The following values of Drude plasma energy, basal-plane product of resistivity and mean free path and density were computed for 6 elemental crystals. All calculations were performed with vdW-DF-C09 in SIESTA.

| crystal | structure | Drude plasma energy (eV) | basal-plane product of resistivity and mean free path (×10⁻¹⁶ Ω m²) | density (g/cm³) |
|---|---|---|---|---|
| Re | hcp | 7.8 | 6.82 | 21.146 |
| In | I4/mmm | 10.3 | 7.49 | 7.221 |
| In | R-3m | 9.4 | 8.33 | 7.193 |
| In | hcp | 9.8 | 8.15 | 7.142 |
| Mg | hcp | 7.8 | 9.88 | 1.792 |
| Li | hcp | 6.6 | 9.54 | 0.566 |

The largest basal-plane product of resistivity and mean free path in the table is found for Mg, at 9.88 ×10⁻¹⁶ Ω m², and the smallest basal-plane product of resistivity and mean free path for Re, at 6.82 ×10⁻¹⁶ Ω m². Crystals with a higher density are generally found to have a smaller basal-plane product of resistivity and mean free path, although the trend is not followed in every case. Exceptions do occur. For In (R-3m), a density of 7.193 g/cm³ is found together with a basal-plane product of resistivity and mean free path of 8.33 ×10⁻¹⁶ Ω m², and for In (hcp), a density of 7.142 g/cm³ together with a basal-plane product of resistivity and mean free path of 8.15 ×10⁻¹⁶ Ω m². Thus In (R-3m) has the higher density, but its basal-plane product of resistivity and mean free path is larger.